Lattice parameter a and transverse speed of sound of crystals with the rock-salt structure

Here we look at 17 crystals with the rock-salt structure. Their lattice parameter a and transverse speed of sound were calculated with PET-OMat-S, using UPET, and are given in the table.

| crystal | a (Å) | transverse speed of sound (km/s) |
|---|---|---|
| NiH | 3.713 | 2.76 |
| HfN | 4.534 | 3.14 |
| BeSe | 4.922 | 3.15 |
| ZnSe | 5.381 | 2.31 |
| NbP | 5.091 | 3.56 |
| HfC | 4.644 | 3.65 |
| TbO | 4.848 | 2.74 |
| InTe | 6.293 | 1.70 |
| CrN | 4.128 | 4.67 |
| NiO | 4.225 | 3.70 |
| TlCl | 6.524 | 1.11 |
| TiC | 4.337 | 5.75 |
| ScAs | 5.491 | 3.23 |
| LaN | 5.308 | 3.09 |
| SrO | 5.203 | 3.36 |
| ZrAs | 5.470 | 2.55 |
| ZnTe | 5.784 | 2.02 |

When we compare the transverse speed of sound with the lattice parameter a, we see that a higher transverse speed of sound usually comes with a smaller lattice parameter a. NbP and NiH depart from this pattern. The transverse speed of sound is higher for NbP (3.56 km/s) than for NiH (2.76 km/s), yet the lattice parameter a of NbP, at 5.091 Å, is larger than the 3.713 Å found for NiH. The transverse speed of sound is almost the same for NiH (2.76 km/s) and TbO (2.74 km/s), while the lattice parameter a differs clearly: 3.713 Å against 4.848 Å. Of all the crystals in the table, TiC has the highest transverse speed of sound (5.75 km/s) and TlCl the lowest (1.11 km/s).